For 11 point defects in crystals that contain antimony, the table gives the maximum shift of a host atom and defect formation energy as calculated with PBEsol. The calculations were run in VASP 6.6.1.

| crystal | crystal structure | defect | max. shift of a host atom (Å) | defect formation energy (eV) |
|---|---|---|---|---|
| Al5InSb6 | C222 | Al interstitial, cell of 25 atoms | 2.635 | 2.027 |
| AlBSb2 | R3m | B vacancy, cell of 27 atoms | 1.542 | −1.368 |
| Al3GaSbAs2P | Pm | As interstitial, cell of 33 atoms | 0.779 | 2.450 |
| Al3In3Sb5As | Pm | Al vacancy (next to 4 Sb), cell of 23 atoms | 0.738 | 2.040 |
| In4SbP3 | P-43m | H interstitial, cell of 33 atoms | 0.589 | 1.165 |
| Ge2Sb4Te5Se3 | – | Sb vacancy (site 2 of 4), sheet, cell of 27 atoms | 0.485 | 0.967 |
| AlGaSbP | Pmm2 | Sb-on-Ga antisite, cell of 32 atoms | 0.444 | 1.619 |
| Mg4AlSb | R-3m | Mg interstitial, cell of 25 atoms | 0.243 | 0.421 |
| GaInSb2 | R3m | Li interstitial, cell of 29 atoms | 0.143 | −0.256 |
| CdSb2O6 | P-31m | O vacancy, cell of 26 atoms | 0.103 | 3.497 |
| ZrCoSb | half-Heusler | H interstitial, cell of 25 atoms | 0.101 | 0.975 |

- For these crystals, the defect formation energy does not follow the maximum shift of a host atom in any clear way.
- Among the crystals, 6 contain aluminium. Their mean maximum shift of a host atom is 1.063 Å, compared with 0.284 Å for the remaining ones.
- At 2.635 Å, the maximum shift of a host atom of the Al interstitial in Al5InSb6 is the largest in this set, while the H interstitial in ZrCoSb has the smallest maximum shift of a host atom, 0.101 Å.

The defect energies are given for neutral defects, with atoms exchanged with the pure elements.